**Maximum atomic spin moment and maximum gap near the Fermi level computed for a set of point defects in crystals that contain oxygen**

Below are the maximum atomic spin moment and maximum gap near the Fermi level of 11 point defects in crystals that contain oxygen. They were calculated with VASP 6.6.1, using revTPSS. The crystal structures had been relaxed with PBE before these calculations.

| crystal | crystal structure | defect | max. spin moment of an atom (μB) | max. gap near the Fermi level (eV) |
|---|---|---|---|---|
| CuScO2 | R-3m | H interstitial, cell of 29 atoms | 0.20 | 0.939 |
| TaNbAl2N4O2 | P1 | 25% C | 0.33 | 1.065 |
| SiGeO4 | C2 | P-doped, cell of 36 atoms | 0.39 | 1.634 |
| Mg3Zn2CdO6 | Pm | Zn vacancy (site 2 of 2), cell of 23 atoms | 0.41 | 1.209 |
| Zr3HfO8 | I-42m | F interstitial, cell of 25 atoms | 0.43 | 2.366 |
| LaHO | P4/nmm | 12.5% N | 0.48 | 1.831 |
| TaNbO5 | Pm | Mo-doped, cell of 28 atoms | 0.79 | 1.316 |
| VAl3O6 | R3 | Cd-doped, cell of 40 atoms | 1.55 | 1.537 |
| ZrHf2MoO8 | Amm2 | O vacancy (site 4 of 6), cell of 23 atoms | 2.55 | 1.415 |
| AlFeBi2O6 | R3 | Sn-doped, cell of 30 atoms | 3.94 | 1.129 |
| TiMnO3 | R-3 | Mn-on-Ti antisite, cell of 40 atoms | 4.32 | 0.888 |

No clear relation between maximum atomic spin moment and maximum gap near the Fermi level was seen in this table. Of all entries, the maximum atomic spin moment of the Mn-on-Ti antisite in TiMnO3 was largest (4.32 μB), and that of the H interstitial in CuScO2 was smallest (0.20 μB).